Change in volume per atom and distance to the site's neighbours of point defects in crystals that contain titanium

For this part of the report, 9 point defects in crystals that contain titanium were calculated with PBE in VASP 6.6.1, and their change in volume per atom and distance to the site's neighbours are given in the table.

\begin{tabular}{lrrrr}
\hline
crystal & crystal structure & defect & change in volume (\%) & mean distance to neighbours (Å) \\
\hline
Zr2HfTi2N5 & I4/mmm & 20\% Cl & 17.343 & 2.899 \\
Ti2NiPtSi4 & Pm & 25\% Bi & 12.688 & 2.943 \\
TiFe2 & P6\_3/mmc & 12.5\% Mo & 3.656 & 2.480 \\
Ti2PtIrSi4 & Pm & 25\% Sc & 2.318 & 2.701 \\
Ti4Si7Ge & C2 & 14.3\% Al & 2.089 & 2.878 \\
Ti2Ta2NbC5 & R3m & 16.7\% Hf & 0.704 & 2.258 \\
Hf2TiN3 & I4/mmm & Zr-doped, cell of 30 atoms & 0.296 & 2.265 \\
ZrTiN2 & R-3m & Mo-doped, cell of 28 atoms & 0.207 & 2.233 \\
HfTiN2 & P3m1 & Mo-doped, cell of 48 atoms & -0.539 & 2.264 \\
\hline
\end{tabular}

Ti2NiPtSi4 with 25% Bi came out with the largest distance to the site's neighbours, 2.943 Å, and Mo-doped ZrTiN2 with the smallest distance to the site's neighbours, 2.233 Å. I found that a larger change in volume per atom usually went together with a larger distance to the site's neighbours.

An exception to this was TiFe2 with 12.5% Mo: its change in volume per atom (3.656 %) was larger than that of Ti4Si7Ge with 14.3% Al (2.089 %), but its distance to the site's neighbours (2.480 Å) was smaller than that of Ti4Si7Ge with 14.3% Al (2.878 Å). The mean distance to the site's neighbours was 2.841 Å for the 3 crystals that contain silicon and 2.400 Å for the remaining ones.